Gathered in the table are 12 sodium-doped crystals, together with their change in volume per atom, distance to the site's neighbours and substitution energy as calculated with MACE 0.3.16 using MACE-MPA-0.

| crystal | crystal structure | defect | change in volume (%) | mean distance to neighbours (Å) | substitution energy (eV) |
|---|---|---|---|---|---|
| Pb5Te3Se2 | R-3m | Na-doped, cell of 30 atoms | -1.1 | 3.14 | -0.75 |
| Rb | bcc | Na-doped, cell of 32 atoms | -1.6 | 4.66 | 0.16 |
| BaSr | CsCl type | Na-doped, cell of 32 atoms | -1.0 | 4.11 | 0.18 |
| K4HgP2 | R-3m | Na-doped, cell of 28 atoms | -1.6 | 3.56 | 0.24 |
| KCaCO3F | P-6m2 | Na-doped, cell of 28 atoms | -2.1 | 2.80 | 0.37 |
| K3LiGe4 | Pnma | Na-doped, cell of 32 atoms | -1.0 | 3.81 | 0.39 |
| ZnO | wurtzite | Na-doped, cell of 36 atoms | 1.1 | 2.21 | 0.43 |
| MoN | P6_3mc | Na-doped, cell of 32 atoms | 1.1 | 2.24 | 1.20 |
| Sr2TiNbO6 | I4/m | Na-doped, cell of 30 atoms | -0.9 | 2.85 | 1.58 |
| Mg4ZrN4 | P-43m | Na-doped, cell of 36 atoms | 1.3 | 2.26 | 1.64 |
| SrCd2As2 | P-3m1 | Na-doped, +1.2% biaxial strain in the (0001) plane, cell of 30 atoms | 0.4 | 3.20 | 1.79 |
| BaSrTi2O6 | P4mm | Na-doped, cell of 40 atoms | 0.0 | 2.84 | 3.82 |

On the whole, the change in volume per atom and the substitution energy rise together: where the change in volume per atom is larger, the substitution energy is usually higher too. One departure from the trend concerns Na-doped Pb5Te3Se2 and Na-doped KCaCO3F. Although the change in volume per atom of Na-doped Pb5Te3Se2 is larger, at -1.1 % compared with -2.1 %, its substitution energy is lower, -0.75 eV against 0.37 eV. The 4 crystals that contain strontium have a mean substitution energy of 1.84 eV, compared with 0.46 eV for the remainder. The substitution energy spans the range from -0.75 eV for Na-doped Pb5Te3Se2 to 3.82 eV for Na-doped BaSrTi2O6.

The defect energies are for neutral defects, with atoms exchanged with the pure elements.